None of the numbers below were measured. The density of states near the Fermi level and work function of these 16 films with (100) faces that contain oxygen were calculated with PBE in GPAW.

| crystal | crystal structure | film | DOS within 0.2 eV of the Fermi level (states/eV per atom) | work function (eV) |
|---|---|---|---|---|
| CuBiTeO(100) | P4/nmm | 4.1 Å | 0.1 | 3.83 |
| Ir5Se2O8(100) | – | 11 Å, Se at the surface | 0.7 | 4.96 |
| V2SO3(100) | – | 9 Å, S at the surface | 0.4 | 5.91 |
| Sn3Se2O4(100) | – | 7 Å, Se at the surface | 0.2 | 4.82 |
| ZrTi2O(100) | Cmmm | 7.0 Å | 1.3 | 3.81 |
| CsO2(100) | I4/mmm | 11.2 Å | 2.3 | 3.66 |
| WO2(100) | – | 10 Å, O at the surface | 0.3 | 5.91 |
| Nb3W3Se2O10(100) | – | 11 Å, Se at the surface | 0.5 | 4.56 |
| W4BO(100) | I-4m2 | 6.5 Å | 0.5 | 4.45 |
| TiNbO4(100) | I-4m2 | 5.9 Å | 0.3 | 3.70 |
| MoSO(100) | Cmmm | 10.4 Å | 0.7 | 5.02 |
| Ir2SeO3(100) | – | 9 Å, Se at the surface | 0.6 | 4.83 |
| Ti3SeO5(100) | – | 14 Å, Se at the surface | 0.3 | 5.53 |
| CrMoO4(100) | Cmmm | 13.0 Å | 0.4 | 5.65 |
| RuWO4(100) | Cmmm | 6.8 Å | 0.8 | 5.67 |
| Ti2TeO3(100) | – | 9 Å, Te at the surface | 0.4 | 4.64 |

In this set, the work function does not follow the density of states near the Fermi level in any obvious way. Of all the crystals here, CsO2(100) has the highest density of states near the Fermi level (2.3 states/eV per atom) and CuBiTeO(100) the lowest (0.1 states/eV per atom).